Volume per atom and band gap of crystals of space group P-4m2

The table lists the volume per atom and band gap of 8 crystals of space group P-4m2, calculated with r2SCAN in GPAW 26.7.0. No calculation is needed for the mean atomic mass, which the formula fixes.

```
crystal     mean atomic mass (u)  volume per atom (Å³)  band gap (eV)
Mg3CdCu8                    57.8                14.200            0.0
In4SbP2N                    82.1                24.675            0.0
ZrTi3Se8                    72.2                24.147            0.0
TiV3Cr8                     51.4                12.622            0.0
CdSnSe2                     97.3                33.178            0.5
ZrTiPd2Sn2                  98.2                20.539            0.6
HgPbSe2                    141.4                34.631            0.4
SiGe7                       67.1                22.520            0.5
```

As the mean atomic mass rises, the volume per atom mostly rises too, though not in every case. ZrTiPd2Sn2 runs against this trend: its mean atomic mass is higher than that of In4SbP2N (98.2 u against 82.1 u), yet its volume per atom, at 20.539 Å³, is smaller than the 24.675 Å³ of In4SbP2N.